Table of volume per atom, density, elastic constant C12 and formation energy for crystals of space group P3m1

We calculated the volume per atom, density, elastic constant C12 and formation energy of 14 crystals of space group P3m1 with rVV10 as implemented in the unnamed plane-wave code, and the values are collected in the table. Not all of the crystals considered here are known to be accessible in practice, since some exist only on paper, and calculations of this kind do not settle the question.

| crystal | volume per atom (Å³) | density (g/cm³) | C12 (GPa) | formation energy (eV/atom) |
|---|---|---|---|---|
| PtSO | 14.81 | 9.08 | 75.5 | -0.50 |
| Pt4SeS3O4 | 15.09 | 9.35 | 74.7 | -0.47 |
| HfZnGe2O5 | 15.22 | 5.69 | 100.1 | -1.86 |
| PtSeO | 15.78 | 10.18 | 74.3 | -0.38 |
| Sc5InSbN5 | 16.99 | 4.33 | 88.6 | -1.28 |
| PtTeO | 17.37 | 10.79 | 83.0 | -0.32 |
| Mo4Te3Se3S2 | 22.39 | 6.60 | 41.8 | -0.49 |
| W4Te3Se3S2 | 22.43 | 8.75 | 37.9 | -0.34 |
| Re4Te5S3 | 22.62 | 9.05 | 12.6 | 0.08 |
| PtSnSe2S2 | 22.76 | 6.52 | 43.7 | -0.38 |
| ZrTiSe2S2 | 22.88 | 4.37 | 26.0 | -1.36 |
| Al4TeSeS2 | 25.39 | 3.10 | 25.7 | -0.73 |
| In4TeSeS2 | 30.41 | 4.98 | 21.9 | -0.47 |
| ScGe2SbTe5 | 30.52 | 5.74 | 22.4 | -0.40 |

The highest elastic constant C12 in the set belonged to HfZnGe2O5, at 100.1 GPa, while Re4Te5S3 had the lowest elastic constant C12, at 12.6 GPa. When the crystals were compared pairwise, the one with the higher elastic constant C12 usually had the smaller volume per atom. For Sc5InSbN5 and Pt4SeS3O4, the relation was reversed: Sc5InSbN5 had the higher elastic constant C12 (88.6 GPa, compared with 74.7 GPa), yet its volume per atom (16.99 Å³) was larger than that of Pt4SeS3O4 (15.09 Å³). In the series PtSO 75.5 GPa, PtSeO 74.3 GPa, PtTeO 83.0 GPa, where only one element changed down a group, the elastic constant C12 did not change monotonically. The mean elastic constant C12 was 81.5 GPa among the 5 crystals that contain oxygen and 35.6 GPa among those that did not.